Mean nearest-neighbour distance, density and formation energy of crystals that contain scandium

Below are mean nearest-neighbour distance, density and formation energy of 12 crystals that contain scandium. We calculated them with the unnamed plane-wave code at the HSE06 level. Some of these crystals exist only on paper. Calculations of this kind do not tell us which ones can be made.

\begin{tabular}{lrrrr}
\hline
crystal & structure & mean nearest-neighbour distance (Å) & density (g/cm³) & formation energy (eV/atom) \\
\hline
Sc2TaN3O & Immm & 1.937 & 6.22 & -1.5844 \\
ScAgSeS & R3m & 2.682 & 5.26 & -1.3264 \\
LuScTa2O8 & I-4m2 & 1.893 & 7.22 & -3.1601 \\
ScIn3N4 & P-43m & 2.121 & 6.09 & -0.3723 \\
Sr2ScRuO6 & Fm-3m & 2.116 & 5.49 & -2.5805 \\
ScBiS2 & C2/c & 2.606 & 5.36 & -1.3895 \\
YScO3 & Pnma & 2.113 & 4.95 & -3.7248 \\
Y3ScO & Pm-3m & 2.644 & 4.67 & -1.1158 \\
ScInN2 & P3m1 & 2.150 & 5.58 & -0.8771 \\
ScAgO2 & R-3m & 2.085 & 5.54 & -2.4022 \\
ScCrO3 & R3c & 1.993 & 4.59 & -3.0255 \\
Sc3GaInN5 & Imm2 & 2.190 & 5.78 & -1.1724 \\
\hline
\end{tabular}

The highest formation energy in the table belongs to ScIn3N4, at -0.3723 eV/atom. The lowest belongs to YScO3, at -3.7248 eV/atom. A higher formation energy mostly goes with a larger mean nearest-neighbour distance here.

The tendency does not hold for ScIn3N4 compared with ScAgSeS. ScIn3N4 has the higher formation energy, -0.3723 eV/atom against -1.3264 eV/atom. Its mean nearest-neighbour distance of 2.121 Å is still smaller than the 2.682 Å of ScAgSeS. 7 crystals in the table contain oxygen. Their mean formation energy is -2.5133 eV/atom, compared with -1.0275 eV/atom for the remaining ones.